Density and net spin moment per atom across crystals of space group R-3

Below are density and net spin moment per atom of 8 crystals of space group R-3. All values come from PBE calculations in Quantum ESPRESSO.

| crystal | density (g/cm³) | net moment per atom (μB) |
|---|---|---|
| K2LiOs2O6 | 6.0 | 0.092 |
| LuTiB2O6 | 5.5 | 0.100 |
| LaTiO3 | 5.6 | 0.200 |
| Ca2LaRuO6 | 4.8 | 0.300 |
| Sr2LaRuO6 | 5.6 | 0.300 |
| MnWF6 | 4.4 | 0.375 |
| MgFeO3 | 4.4 | 0.400 |
| VMnO3 | 4.9 | 0.800 |

Crystals with a higher density mostly have a smaller net spin moment per atom. An exception: the density of VMnO3 is higher than that of MnWF6 (4.9 g/cm³ against 4.4 g/cm³), whereas its net spin moment per atom is larger (0.800 μB against 0.375 μB).